We look at 18 copper interstitials. Their defect formation energy and maximum shift of a host atom were calculated with PET-OMat-S. The code was UPET 0.3.1.

<table>
<tr><th>crystal</th><th>crystal structure</th><th>defect</th><th>defect formation energy (eV)</th><th>max. shift of a host atom (Å)</th></tr>
<tr><td>Ba2ZrSnO6</td><td>I4/m</td><td>Cu interstitial, cell of 31 atoms</td><td>4.21</td><td>0.902</td></tr>
<tr><td>WSiC2</td><td>P6_3mc</td><td>Cu interstitial, cell of 33 atoms</td><td>1.45</td><td>0.775</td></tr>
<tr><td>Mg3Cu2As2Te</td><td>P4/mmm</td><td>Cu interstitial, cell of 33 atoms</td><td>0.56</td><td>0.656</td></tr>
<tr><td>ScCuTeO</td><td>Pmm2</td><td>Cu interstitial, cell of 33 atoms</td><td>0.82</td><td>0.565</td></tr>
<tr><td>NaYS2</td><td>R-3m</td><td>Cu interstitial, cell of 29 atoms</td><td>1.74</td><td>0.372</td></tr>
<tr><td>Zn4CdTeS4</td><td>R3m</td><td>Cu interstitial, cell of 31 atoms</td><td>1.59</td><td>0.220</td></tr>
<tr><td>SnTe</td><td>rock salt</td><td>Cu interstitial, cell of 33 atoms</td><td>0.86</td><td>0.216</td></tr>
<tr><td>ScAlN2</td><td>P3m1</td><td>Cu interstitial, cell of 37 atoms</td><td>3.20</td><td>0.207</td></tr>
<tr><td>MgZn2HgS4</td><td>P3m1</td><td>Cu interstitial, cell of 33 atoms</td><td>1.03</td><td>0.185</td></tr>
<tr><td>Pb3TeSeS</td><td>P3m1</td><td>Cu interstitial, cell of 25 atoms</td><td>0.82</td><td>0.180</td></tr>
<tr><td>GaN</td><td>wurtzite</td><td>Cu interstitial, cell of 37 atoms</td><td>4.59</td><td>0.141</td></tr>
<tr><td>Ga2SbAs</td><td>P3m1</td><td>Cu interstitial, cell of 37 atoms</td><td>1.03</td><td>0.128</td></tr>
<tr><td>Zr3Si3N8</td><td>R3</td><td>Cu interstitial, cell of 29 atoms</td><td>2.07</td><td>0.123</td></tr>
<tr><td>ZrHfTi2O8</td><td>P2</td><td>Cu interstitial, cell of 37 atoms</td><td>2.05</td><td>0.113</td></tr>
<tr><td>CaF2</td><td>fluorite</td><td>Cu interstitial, cell of 25 atoms</td><td>5.25</td><td>0.101</td></tr>
<tr><td>AlGa2As2P</td><td>P3m1</td><td>Cu interstitial, cell of 25 atoms</td><td>1.50</td><td>0.067</td></tr>
<tr><td>AlP</td><td>zinc blende</td><td>Cu interstitial, cell of 55 atoms</td><td>1.08</td><td>0.059</td></tr>
<tr><td>SiGe11</td><td>P3m1</td><td>Cu interstitial, cell of 37 atoms</td><td>1.31</td><td>0.050</td></tr>
</table>

The largest maximum shift of a host atom in the table belongs to the Cu interstitial in Ba2ZrSnO6. The smallest belongs to the Cu interstitial in SiGe11. In this table, defect formation energy and maximum shift of a host atom show no clear relation. Group the crystals. 3 of them contain oxygen, with a mean maximum shift of a host atom of 0.527 Å. The others give a mean of 0.232 Å.

We treat neutral defects only. Atoms are exchanged with the pure elements.